Crystals of two elements compared by densities of states near the Fermi level

Using GPAW and the WC method, we computed the densities of states near the Fermi level for 18 crystals of two elements, and the table gathers them in one place. The atomic positions and cell shapes come from an earlier relaxation with PBE, a different method from the one used for the values themselves. Only the mean atomic mass does not come from the calculations, since it is determined by the formula.

```
crystal,structure,mean atomic mass (u),DOS within 0.2 eV of the Fermi level (states/eV per atom)
PbBi,CsCl type,208,0.623
GePb,zinc blende,140,0.197
NbW,Cmme,138,0.649
SiPb,I-4m2,118,0.491
HfSi,Pnma,103,0.219
NiAg7,Cmmm,102,0.382
HfC,rock salt,95,0.144
GaSn,NiAs type,94,0.476
Nb3Ge,Pm-3n,88,1.373
WSi2,I4/mmm,80,0.090
Zn5Sn,R32,74,0.266
Fe2As,P4/nmm,62,0.930
Fe3Ni2,Immm,57,0.889
ZrC,rock salt,52,0.156
AlFe3,Fm-3m,49,0.891
TiSi,Pnma,38,0.313
Ti2N,I4_1/amd,37,0.437
Mn2O3,R-3c,32,0.596
```

In this table, the density of states near the Fermi level and the mean atomic mass show no clear relation to each other. On average, the density of states near the Fermi level is 0.903 states/eV per atom for the 3 crystals that contain iron and 0.427 states/eV per atom for the remaining ones. No crystal here exceeds Nb3Ge in density of states near the Fermi level, which reaches 1.373 states/eV per atom, and none falls below WSi2, at 0.090 states/eV per atom.